Below are 8 crystals that contain silicon with their densities of states near the Fermi level. The values come from vdW-DF-cx calculations run in Quantum ESPRESSO. Before these calculations, the structures had been relaxed with PBEsol. The mean atomic mass is taken from the formula of each crystal. It is not a result of the calculations.

```
crystal,DOS within 0.2 eV of the Fermi level (states/eV per atom),mean atomic mass (u)
Si2Ge2SnC (Imm2),0.240,55
Si2Ge2PbC (Imm2),0.381,70
SiSn3 (P-6m2),0.146,96
Ti2SiGe (C2/m),0.524,49
SiPb3 (P-6m2),0.590,162
NbVSi2 (Immm),0.621,50
TiSiGe (Fdd2),0.362,50
ZrVSi2 (Immm),0.557,50
```

Among these crystals, NbVSi2 has the highest density of states near the Fermi level (0.621 states/eV per atom) and SiSn3 the lowest density of states near the Fermi level (0.146 states/eV per atom). No clear trend links the mean atomic masses to the densities of states near the Fermi level in these data.